## The formation energy, elastic constant C12 and elastic constant C44 of crystals of four elements, as calculated

For 15 crystals of four elements, I calculated the formation energy, elastic constant C12 and elastic constant C44 with SevenNet-l3i5 in SevenNet 0.13.0, and the results are in the table below.

| crystal | structure | formation energy (eV/atom) | C12 (GPa) | C44 (GPa) |
|---|---|---|---|---|
| Ti3NbCN3 | P4mm | -1.38 | 228.6 | 126 |
| Ti2NbCN2 | P3m1 | -1.31 | 202.4 | 160 |
| Ti2NbP2C | P3m1 | -0.99 | 84.3 | 103 |
| Zr3Cu3PdSi2 | P-62m | -0.62 | 79.9 | 77 |
| AgBiTeO | P4/nmm | -0.59 | 60.1 | 15 |
| Ta4AlGeC2 | P-6m2 | -0.55 | 123.6 | 85 |
| Zr2GaNi8Ag | R3m | -0.42 | 160.6 | 43 |
| Cr6CoRuN2 | P4/mmm | -0.21 | 179.8 | 26 |
| MnCoRu2Ge2 | P3m1 | -0.20 | 202.7 | 41 |
| Zr3Cu3AuPb2 | P-62m | -0.14 | 83.3 | 26 |
| Co2Ni2GeSn | P3m1 | -0.12 | 169.7 | 22 |
| Mn6GaAuC2 | P4/mmm | -0.12 | 138.4 | 5 |
| Zr4Ti4ZnAg3 | I4mm | -0.10 | 70.8 | 36 |
| ZrHfIn2Si2 | P-3m1 | -0.03 | 125.9 | 11 |
| AlInSbN | R3m | 0.01 | 51.2 | 16 |

AlInSbN has the highest formation energy in the table, at 0.01 eV/atom, and Ti3NbCN3 the lowest, at -1.38 eV/atom. There is a tendency for a higher formation energy to come with a lower elastic constant C44. Zr4Ti4ZnAg3 doesn't follow this. Its formation energy is higher than that of AgBiTeO (-0.10 eV/atom against -0.59 eV/atom), yet its elastic constant C44, 36 GPa, is higher than the 15 GPa of AgBiTeO.